## Surface energy and mean nearest-neighbour distance of films with (111) faces

For 20 films with (111) faces, the surface energy and mean nearest-neighbour distance below were computed with PET-MAD-S 1.6 using UPET.

| crystal | crystal structure | film | surface energy (J/m²) | mean nearest-neighbour distance (Å) |
|---|---|---|---|---|
| CaF2(111) | fluorite | 6.4 Å | 0.499 | 2.33 |
| Ni3Si(111) | Cu3Au type | 10.1 Å | 2.136 | 2.42 |
| Mg3P2(111) | Pn-3m | 10.4 Å | 0.507 | 2.53 |
| Li2Se(111) | antifluorite | 13.7 Å | 0.351 | 2.57 |
| Nb(111) | bcc | 3.8 Å | 2.533 | 2.57 |
| Ru(111) | fcc | 11.0 Å | 2.330 | 2.61 |
| BaF2(111) | fluorite | 14.4 Å | 0.371 | 2.65 |
| Rh(111) | fcc | 8.8 Å | 2.257 | 2.65 |
| HfIr3(111) | Cu3Au type | 4.6 Å | 2.712 | 2.67 |
| Pt3Rh(111) | Cu3Au type | 4.5 Å | 1.869 | 2.67 |
| W(111) | bcc | 21.1 Å | 3.997 | 2.68 |
| CuAu3(111) | Cu3Au type | 4.6 Å | 0.912 | 2.72 |
| LuPd3(111) | Cu3Au type | 6.9 Å | 1.587 | 2.83 |
| ZnAg3(111) | Cu3Au type | 6.9 Å | 0.900 | 2.83 |
| Au3Pd(111) | Cu3Au type | 9.3 Å | 1.069 | 2.86 |
| Au(111) | fcc | 21.2 Å | 0.825 | 2.93 |
| Mg3Sc(111) | Cu3Au type | 7.8 Å | 0.925 | 3.15 |
| BaCl2(111) | fluorite | 12.5 Å | 0.233 | 3.16 |
| YIn3(111) | Cu3Au type | 10.5 Å | 0.814 | 3.20 |
| YSn3(111) | Cu3Au type | 8.0 Å | 0.497 | 3.24 |

These data show no clear trend of mean nearest-neighbour distance with surface energy.